**Survey of crystals of space group R-3m: elastic constant C11, shear modulus, maximum zone-centre phonon frequency without LO shift and volume per atom**

Each of the 14 crystals of space group R-3m in the table has its elastic constant C11, shear modulus, maximum zone-centre phonon frequency without LO shift and volume per atom from a calculation with PET-OMat-S, run in UPET 0.3.1.

| crystal | C11 (GPa) | shear modulus (GPa) | max. phonon at Γ, no LO shift (cm⁻¹) | volume per atom (Å³) |
|---|---|---|---|---|
| Si5PbN8 | 532.84 | 182.9 | 853.26 | 9.617 |
| MnW3 | 411.91 | 118.1 | 234.09 | 15.161 |
| ZrV4N5 | 384.03 | 115.4 | 588.80 | 9.427 |
| Ga6InN7 | 383.06 | 119.3 | 598.16 | 10.238 |
| Cr6GaSi | 285.31 | 95.7 | 349.76 | 12.502 |
| ZnBe6Ni | 280.92 | 58.8 | 580.94 | 8.946 |
| MnFe4Ni2 | 261.00 | 48.2 | 256.97 | 11.360 |
| Cu6Au | 206.08 | 39.7 | 246.62 | 12.972 |
| LaCu2Si | 162.87 | 36.8 | 308.49 | 18.583 |
| Tl4C3 | 123.40 | 28.1 | 406.36 | 19.921 |
| ZnSnS2 | 82.63 | 15.5 | 241.71 | 20.622 |
| Ac4CuHgGe2 | 70.66 | 16.3 | 119.71 | 29.930 |
| SrCoF6 | 58.88 | 15.5 | 581.78 | 12.786 |
| K5AuSb2 | 29.25 | 6.8 | 158.20 | 37.995 |

Of all entries, Si5PbN8 shows the highest maximum zone-centre phonon frequency without LO shift and Ac4CuHgGe2 the lowest maximum zone-centre phonon frequency without LO shift. Crystals with a larger volume per atom mostly have a lower maximum zone-centre phonon frequency without LO shift.

The tendency does not hold for Ga6InN7 and ZnBe6Ni. The volume per atom of Ga6InN7 is larger (10.238 Å³ against 8.946 Å³), but its maximum zone-centre phonon frequency without LO shift is higher (598.16 cm⁻¹ against 580.94 cm⁻¹). Among the 3 crystals that contain nitrogen, the mean maximum zone-centre phonon frequency without LO shift is 680.07 cm⁻¹. The other crystals give a mean of 316.78 cm⁻¹.